The 14 magnesium interstitials considered here were each calculated with PBEsol, using the unnamed code, and their maximum shift of a host atom and defect formation energy are collected in the table.

| crystal | crystal structure | defect | max. shift of a host atom (Å) | defect formation energy (eV) |
|---|---|---|---|---|
| MgZnSe2 | R-3m | Mg interstitial, cell of 29 atoms | 2.866 | −0.160 |
| MgCoO2 | Pc | Mg interstitial, cell of 33 atoms | 2.861 | −1.625 |
| Mg2Zn3CdO6 | R3 | Mg interstitial, cell of 25 atoms | 2.110 | 0.781 |
| MgMnCr4Se8 | F-43m | Mg interstitial, cell of 29 atoms | 1.895 | 0.110 |
| MgSiN2 | Pna2_1 | Mg interstitial, cell of 33 atoms | 1.523 | 7.264 |
| Mg3Sn | P6_3/mmc | Mg interstitial, cell of 25 atoms | 0.769 | 1.843 |
| Ba4Mg2In2Si3Ge | Fmm2 | Mg interstitial, cell of 25 atoms | 0.613 | 0.110 |
| Ba2MgP2 | Ibam | Mg interstitial, cell of 31 atoms | 0.500 | 1.256 |
| MgPbTeSe | R3m | Mg interstitial, cell of 29 atoms | 0.467 | 1.363 |
| MgCd3Se4 | R-3m | Mg interstitial, cell of 33 atoms | 0.396 | 0.060 |
| Mg6NiO8 | Fm-3m | Mg interstitial, cell of 31 atoms | 0.245 | −3.763 |
| MgTa2O6 | Pmn2_1 | Mg interstitial, cell of 37 atoms | 0.244 | −0.607 |
| MgAlGaSe4 | I-4 | Mg interstitial, cell of 36 atoms | 0.243 | 1.223 |
| Mg3Sb2 | P-3m1 | Mg interstitial, −1.5% biaxial strain in the (0001) plane, cell of 46 atoms | 0.170 | 1.130 |

Of all entries, the Mg interstitial in MgZnSe2 has the largest maximum shift of a host atom and the Mg interstitial in Mg3Sb2 the smallest maximum shift of a host atom, at 2.866 Å and 0.170 Å respectively. For the crystals listed, defect formation energy and maximum shift of a host atom appear to be unrelated, at least in any clear way.